# Calculated formation energy, density and density of states near the Fermi level of crystals that contain tellurium

This table collects PBE results for the formation energy, density and density of states near the Fermi level of 7 crystals that contain tellurium. I performed the calculations with VASP.

```
crystal     structure  formation energy (eV/atom)  density (g/cm³)  DOS within 0.2 eV of the Fermi level (states/eV per atom)
Bi2TeO2        I4/mmm                       -0.90             9.20                                                        0.0
CuAgGeTe3          Cm                       -0.09             5.81                                                        0.2
Pt2RhTe6         C2/m                       -0.41             9.10                                                        0.2
NbAu3Te2S2       Cmm2                       -0.10             7.79                                                        0.3
GaAgTe2       P-42_1m                       -0.07             6.66                                                        0.4
CuHgTeS           R3m                       -0.05             6.84                                                        0.6
BiSbTe2Se        Imm2                       -0.03             7.03                                                        0.6
```

As a rule, though not without exceptions, the crystals with a higher density of states near the Fermi level are also those whose formation energy is higher. An exception: NbAu3Te2S2 has a higher density of states near the Fermi level than CuAgGeTe3 (0.3 states/eV per atom against 0.2 states/eV per atom), yet its formation energy of -0.10 eV/atom is lower than the -0.09 eV/atom of CuAgGeTe3. Of all entries, BiSbTe2Se has the highest formation energy (-0.03 eV/atom) and Bi2TeO2 the lowest (-0.90 eV/atom).